Covered here: 14 fluorine interstitials, each with its gap between filled and empty levels, defect formation energy and maximum shift of a host atom as calculated by PBE in Quantum ESPRESSO.

| crystal | crystal structure | defect | gap between filled and empty levels (eV) | defect formation energy (eV) | max. shift of a host atom (Å) |
|---|---|---|---|---|---|
| Si7Ge2Sn | R3m | F interstitial, cell of 31 atoms | 0.0 | -1.8 | 0.07 |
| AlIn2P3 | P3m1 | F interstitial, cell of 25 atoms | 0.0 | -2.3 | 0.33 |
| PbTe | rock salt | F interstitial, cell of 33 atoms | 0.0 | -1.9 | 0.26 |
| InAgO2 | R-3m | F interstitial, cell of 29 atoms | 0.0 | -1.1 | 0.34 |
| ZnTe | zinc blende | F interstitial, cell of 33 atoms | 0.0 | -1.6 | 0.31 |
| Na2HgO2 | I4/mmm | F interstitial, cell of 26 atoms | 0.0 | -1.9 | 0.13 |
| KAuF4 | I4/mcm | F interstitial, cell of 25 atoms | 0.5 | 0.4 | 0.56 |
| SiGe3O8 | P2 | F interstitial, cell of 25 atoms | 0.9 | 3.8 | 0.58 |
| BaTiO3 | Amm2 | F interstitial, cell of 31 atoms | 1.2 | 0.8 | 1.40 |
| RbBiF6 | R-3 | F interstitial, +2% biaxial strain in the (0001) plane, cell of 25 atoms | 1.2 | 0.8 | 0.81 |
| GeO2 | P4_2/mnm | F interstitial, cell of 25 atoms | 1.2 | 3.2 | 0.77 |
| LaAlO3 | I4/mcm | F interstitial, cell of 41 atoms | 1.2 | 1.6 | 1.31 |
| Zr3HfO8 | I-42m | F interstitial, cell of 25 atoms | 1.2 | 0.7 | 1.13 |
| AlInO3 | R32 | F interstitial, cell of 41 atoms | 1.3 | 0.9 | 0.78 |

Across the table, gap between filled and empty levels mostly increases along with maximum shift of a host atom, so a larger maximum shift of a host atom tends to mean a larger gap between filled and empty levels. For the F interstitial in BaTiO3 (maximum shift of a host atom 1.40 Å, gap between filled and empty levels 1.2 eV) and the F interstitial in AlInO3 (maximum shift of a host atom 0.78 Å, gap between filled and empty levels 1.3 eV), the tendency fails: the larger maximum shift of a host atom belongs to the F interstitial in BaTiO3, yet its gap between filled and empty levels is smaller. The F interstitial in BaTiO3 has the largest maximum shift of a host atom in the table, at 1.40 Å, and the F interstitial in Si7Ge2Sn the smallest, at 0.07 Å. Defect energies here are for neutral defects, with atoms exchanged with the pure elements.